**Results for point defects in crystals that contain aluminium: maximum gap near the Fermi level and maximum atomic spin moment**

Here you find 8 point defects in crystals that contain aluminium, each with its maximum gap near the Fermi level and maximum atomic spin moment. These numbers come from LDA calculations run in Quantum ESPRESSO 7.5. All calculations start from structures relaxed beforehand with PBEsol.

```
crystal,crystal structure,defect,max. gap near the Fermi level (eV),max. spin moment of an atom (μB)
Al3GaO6,R3,"Ga vacancy, cell of 39 atoms",4.593,0.4
ScAl2GaO6,R3,"Ga vacancy, cell of 39 atoms",4.379,0.3
Al2O3,C2/m,"Ge-doped, cell of 60 atoms",3.044,0.2
AlBN2,P3m1,"N vacancy (next to 1 B), −1% biaxial strain in the (0001) plane, cell of 35 atoms",2.729,0.2
Al5GaN6,P31m,"N vacancy (site 3 of 3), cell of 35 atoms",2.704,0.1
Ba2TaAlO6,P4/mmm,"Ta vacancy, cell of 39 atoms",2.696,0.5
MgAl2O4,R3m,"Hg-doped, cell of 28 atoms",2.580,0.2
La3Al3N2O6,Cm,"Al vacancy (4-fold site), cell of 27 atoms",2.021,0.8
```

Looking at the maximum gap near the Fermi level column, the values range from 2.021 eV for the Al vacancy in La3Al3N2O6 up to 4.593 eV for the Ga vacancy in Al3GaO6. For these crystals, the maximum gap near the Fermi level and the maximum atomic spin moment appear to be unrelated.